Formation energy, effective electron mass, effective hole mass and lattice parameter a of selected crystals of space group R3

For 6 crystals of space group R3 we give the formation energy, effective electron mass, effective hole mass and lattice parameter a. All values were computed with PW91 using VASP.

```
crystal     formation energy (eV/atom)  electron mass (mₑ)  hole mass (mₑ)  a (Å)
AlGa2InS6                       -0.643               0.094            0.65   6.29
NaLiTaNbO6                      -2.701               1.280            2.91   5.39
Li2TaNbS6                       -0.965               0.575            0.75   6.33
Sc2GaInO6                       -2.653               0.429            1.81   5.34
LaLuYScO6                       -3.548               0.584            1.36   5.70
Li2TaNbSe6                      -0.775               0.372            0.49   6.65
```

On the whole, the lattice parameter a is smaller where the effective hole mass is larger. NaLiTaNbO6 and Sc2GaInO6 go against this: NaLiTaNbO6 has the larger effective hole mass (2.91 mₑ against 1.81 mₑ), yet its lattice parameter a is larger (5.39 Å against 5.34 Å). At 2.91 mₑ, the effective hole mass of NaLiTaNbO6 is the largest in the table. That of Li2TaNbSe6, 0.49 mₑ, is the smallest.